Here we give the density and Poisson's ratio for 17 crystals that contain iron. These are calculated values, obtained with PET-OMat-S in UPET 0.3.1.

```
crystal,structure,density (g/cm³),Poisson's ratio
TaFeO4,P2_1/c,7.2,0.349
Fe2Ni2Pt,I4mm,11.5,0.303
LaGa5Fe,P4/mmm,6.8,0.222
FeRuBi2O6,R3,8.4,0.356
FeCo3Ni3Pd,P4mm,9.3,0.313
TiV2Fe3,P-3m1,7.2,0.359
TiFe2RuO6,R3,5.5,0.347
Fe2CoRh,Heusler,9.0,0.370
Fe2CoCu,I4/mmm,8.4,0.335
Mn2Fe2Co10NiPd,I4/mmm,8.9,0.218
FeCoB2,Amm2,7.2,0.280
MnFe2Ni2Pd3,Amm2,9.3,0.327
Fe5Ni3,C2,8.3,0.348
TaFeO4,Cmcm,6.2,0.274
Fe6CoPt,Amm2,9.9,0.303
MnFeCoNi5,Pmm2,8.6,0.280
MnFe2NiB2,Fmm2,7.5,0.270
```

Fe2Ni2Pt has the highest density in the set, at 11.5 g/cm³, while the lowest density belongs to TiFe2RuO6, at 5.5 g/cm³. Knowing the density of a crystal in this set tells us little about its Poisson's ratio. Mean density: 6.8 g/cm³ for the 4 crystals that contain oxygen, 8.6 g/cm³ for all others.